**Calculated minimum direct gaps of crystals of four elements**

For 8 crystals of four elements we ran LDA calculations in VASP 6.6.1. The table shows the resulting minimum direct gaps. All structures used here were first relaxed with PBE+D3(BJ). We list the mean atomic mass for reference. It is obtained from the formula alone.

```
crystal,minimum direct gap (eV),mean atomic mass (u)
InBi3Te3Se3 (R3m),0.449,136
Bi2PICl2 (Pmn2_1),0.974,108
In4Te2SeS (Pm),0.181,103
W3MoSe4S4 (P3m1),1.030,91
ZrSnSe3S (Cm),0.518,80
Mo2TeSeS2 (P3m1),0.580,77
WMo3Se3S5 (Cm),1.358,72
LiPH2O2 (C2/m),4.866,12
```

LiPH2O2 comes out on top in minimum direct gap, at 4.866 eV, while In4Te2SeS sits at the bottom with 0.181 eV. On the whole, a larger minimum direct gap goes with a lower mean atomic mass in this table. Expect some exceptions.

Compare Bi2PICl2 with ZrSnSe3S: Bi2PICl2 has a larger minimum direct gap (0.974 eV versus 0.518 eV), and still its mean atomic mass of 108 u is higher than the 80 u of ZrSnSe3S. The mean minimum direct gap is 0.733 eV for the 5 crystals that contain sulfur and 2.096 eV for all others.